## Table of electron affinity, ionisation energy and band gap for films with (11-20) faces

All entries in the table come from PBE calculations in VASP 6.6.1 and give the electron affinity, ionisation energy and band gap of 17 films with (11-20) faces. The geometries come from a prior relaxation with PBEsol.

| crystal | crystal structure | film | electron affinity (eV) | ionisation energy (eV) | band gap (eV) |
|---|---|---|---|---|---|
| B2PN(11-20) | R3m | 7.2 Å | 4.8 | 5.0 | 0.17 |
| SnPbSeS(11-20) | R3m | 6.3 Å | 3.9 | 4.2 | 0.31 |
| InN(11-20) | wurtzite | 7.1 Å | 4.8 | 5.3 | 0.54 |
| BaHfN2(11-20) | R3m | 7.3 Å | 2.4 | 2.9 | 0.55 |
| InCuSeS(11-20) | P3m1 | 6.0 Å | 4.5 | 5.0 | 0.56 |
| Al2BAs3(11-20) | P3m1 | 7.6 Å | 4.4 | 5.2 | 0.81 |
| Mg3P2(11-20) | P-3m1 | 10.3 Å | 3.5 | 4.4 | 0.85 |
| ZnSiN2(11-20) | R3m | 7.7 Å | 4.3 | 5.5 | 1.21 |
| GaInSb2(11-20) | P3m1 | 4.4 Å | 3.7 | 5.0 | 1.28 |
| AlInSbAs(11-20) | R3m | 4.3 Å | 3.7 | 5.1 | 1.46 |
| Cd2PI(11-20) | R3m | 6.5 Å | 3.7 | 5.4 | 1.65 |
| MgZnPI(11-20) | P3m1 | 6.4 Å | 3.5 | 5.2 | 1.66 |
| ZnCdTeSe(11-20) | P3m1 | 8.6 Å | 3.8 | 5.5 | 1.74 |
| Cd3TeSeS(11-20) | P3m1 | 4.3 Å | 3.6 | 5.6 | 2.02 |
| SnC(11-20) | wurtzite | 8.9 Å, H-capped | 2.4 | 4.6 | 2.20 |
| LaYO3(11-20) | P3m1 | 5.7 Å | 1.4 | 3.8 | 2.47 |
| Na2HCl(11-20) | R-3m | 5.6 Å | 1.6 | 4.6 | 3.04 |

Crystals with a larger band gap tend to have a smaller electron affinity. Compared with BaHfN2(11-20), ZnCdTeSe(11-20) has a larger band gap (1.74 eV versus 0.55 eV) and yet a larger electron affinity (3.8 eV versus 2.4 eV). The band gap is largest for Na2HCl(11-20), at 3.04 eV, and smallest for B2PN(11-20), at 0.17 eV.